The table lists minimum direct gap, electron affinity and ionisation energy for 9 films that contain nitrogen, calculated with HSE03 in VASP. Before the calculations, each structure was relaxed with PBE.

| crystal | crystal structure | film | minimum direct gap (eV) | electron affinity (eV) | ionisation energy (eV) |
|---|---|---|---|---|---|
| YScN2(110) | P4/mmm | 7.1 Å | 0.9 | 2.65 | 3.59 |
| ScN(001) | – | 14 Å, Sc at the surface | 0.8 | 3.18 | 3.95 |
| GaAlN2(10-10) | R-3m | 5.1 Å | 0.3 | 3.90 | 4.15 |
| SrSnN2(100) | P4/nmm | 8.0 Å | 1.0 | 3.30 | 4.21 |
| MgSnN2(11-20) | P3m1 | 8.6 Å | 0.9 | 4.75 | 5.63 |
| AlBN2(11-20) | R3m | 5.7 Å | 3.5 | 2.54 | 5.87 |
| AlN(11-20) | wurtzite | 9.4 Å | 3.9 | 2.57 | 6.52 |
| BN(110) | zinc blende | 5.1 Å | 4.5 | 3.53 | 7.26 |
| SiGeN2O(010) | Cm | 9.0 Å | 2.9 | 4.47 | 7.29 |

The minimum direct gap and the ionisation energy largely follow each other: a larger minimum direct gap usually comes with a higher ionisation energy. YScN2(110) departs from this. Its minimum direct gap is larger than that of GaAlN2(10-10) (0.9 eV against 0.3 eV), yet its ionisation energy is lower (3.59 eV against 4.15 eV). The minimum direct gap ranges from 0.3 eV for GaAlN2(10-10) to 4.5 eV for BN(110).